For 13 crystals of two elements, I calculated the bulk modulus, lattice thermal conductivity at 300 K and mean nearest-neighbour distance with PET-OMat-S+D3(BJ) in UPET. The results are in the table below.

```
crystal,structure,bulk modulus (GPa),lattice thermal conductivity at 300 K (W/(m K)),mean nearest-neighbour distance (Å)
BaSe3,Cmcm,21,1,2.61
CdSe,zinc blende,50,9,2.65
AlSb,zinc blende,54,42,2.66
CdS,wurtzite,58,13,2.54
InP,zinc blende,64,66,2.55
GaP,zinc blende,82,111,2.36
InN,wurtzite,128,113,2.17
FeSe2,Pnnm,139,33,2.34
RuSe2,Pnnm,144,34,2.45
OsSe2,Pnnm,159,31,2.46
AlN,zinc blende,198,321,1.89
AlN,rock salt,234,71,2.01
AlN,NiAs type,252,52,2.03
```

The bulk modulus ranges from 21 GPa for BaSe3 to 252 GPa for AlN (NiAs type). There is a general tendency for the mean nearest-neighbour distance to be smaller where the bulk modulus is higher. This does not hold for OsSe2 and InN. The bulk modulus of OsSe2 is higher, at 159 GPa against 128 GPa, but its mean nearest-neighbour distance is larger, at 2.46 Å against 2.17 Å.